# Calculated minimum direct gap, electron affinity and ionisation energy of sheets that contain selenium

Calculations with the unnamed plane-wave code at the r2SCAN+rVV10 level yielded the minimum direct gap, electron affinity and ionisation energy reported below for 8 sheets that contain selenium. Prior to these calculations, all structures were relaxed with PBE+D3(BJ).

```
crystal            form  minimum direct gap (eV)  electron affinity (eV)  ionisation energy (eV)
Ga3Te2Se   single layer                    1.878                    3.48                   5.356
Ga3SeS2        3 layers                    1.976                    3.88                   5.848
Sb2Se3         3 layers                    1.082                    4.21                   5.164
BiSbTe2Se  single layer                    1.309                    4.33                   5.447
InSe           2 layers                    1.467                    4.51                   5.931
Zr3HfSe8   single layer                    0.684                    5.18                   5.868
Hf4Se3S5       3 layers                    1.020                    5.20                   6.223
Re3Se4Cl       2 layers                    1.447                    5.31                   6.571
```

The largest electron affinity in the table is found for Re3Se4Cl, at 5.31 eV, and the smallest for Ga3Te2Se, at 3.48 eV. A larger electron affinity is mostly found in crystals whose ionisation energy is also higher.

Not all pairs follow the trend. For Ga3Te2Se, the ionisation energy is higher than for Sb2Se3 (5.356 eV against 5.164 eV), while the electron affinity of Ga3Te2Se (3.48 eV) is smaller than that of Sb2Se3 (4.21 eV). A similar ionisation energy, 5.848 eV for Ga3SeS2 and 5.868 eV for Zr3HfSe8, does not imply a similar electron affinity: the values are 3.88 eV and 5.18 eV.